# Results for single layers, work function and mean nearest-neighbour distance

With PBEsol in VASP, the work function and mean nearest-neighbour distance were calculated for 11 single layers. The results are listed in the table.

```
crystal,work function (eV),mean nearest-neighbour distance (Å)
LaI2,3.879,3.32
Ga2GeTe4,4.875,2.76
ReMoTe4,4.427,2.68
Hf2TeSe3,4.967,2.68
MgFeI3Cl,4.954,2.65
ZrTiTe2Se2,5.047,2.64
W2SnTe3Se2S,4.731,2.58
ZrTi2Se6,5.364,2.55
NbNiSe4,5.123,2.49
Nb3SnS8,5.434,2.47
PtWSe2S2,5.085,2.44
```

On the whole, the work function is smaller in crystals whose mean nearest-neighbour distance is larger. The trend is not without exceptions. Against this tendency, the work function of Hf2TeSe3 (4.967 eV) is larger than that of W2SnTe3Se2S (4.731 eV), although Hf2TeSe3 has a larger mean nearest-neighbour distance (2.68 Å against 2.58 Å). The same kind of deviation is also seen when ZrTi2Se6 is compared with PtWSe2S2. A larger mean nearest-neighbour distance is computed for ZrTi2Se6 (2.55 Å against 2.44 Å). Even so, a larger work function is computed for ZrTi2Se6 (5.364 eV) than for PtWSe2S2 (5.085 eV). At the top of the range in mean nearest-neighbour distance stands LaI2, with 3.32 Å. At the bottom stands PtWSe2S2, with 2.44 Å.